# Computed elastic constant C12 and formation energy for crystals that contain zinc

The table below lists the elastic constant C12 and formation energy of 10 crystals that contain zinc, all calculated with SevenNet-l3i5 in SevenNet 0.13.0.

```
crystal             C12 (GPa)  formation energy (eV/atom)
ZnAlRe2 (P4/mmm)          282                        0.13
Na2ZnPt (P4/mmm)           48                       −0.04
MnZnTe2 (P312)             42                       −0.12
ZnTe (zinc blende)         38                       −0.49
ZnSe (zinc blende)         50                       −0.72
ZnS (zinc blende)          58                       −0.82
ZnO (zinc blende)         123                       −1.43
Mg2ZnCdO4 (P4mm)           90                       −1.86
SrZnO2 (R-3m)              31                       −2.00
HfZnO3 (R-3)              144                       −2.60
```

Of all the crystals in the table, ZnAlRe2 shows the highest elastic constant C12 (282 GPa) and SrZnO2 the lowest (31 GPa). Across these entries, the formation energy does not follow the elastic constant C12 in any recognizable way. Going down the group in the series ZnO 123 GPa, ZnS 58 GPa, ZnSe 50 GPa, ZnTe 38 GPa, the elastic constant C12 falls at each step.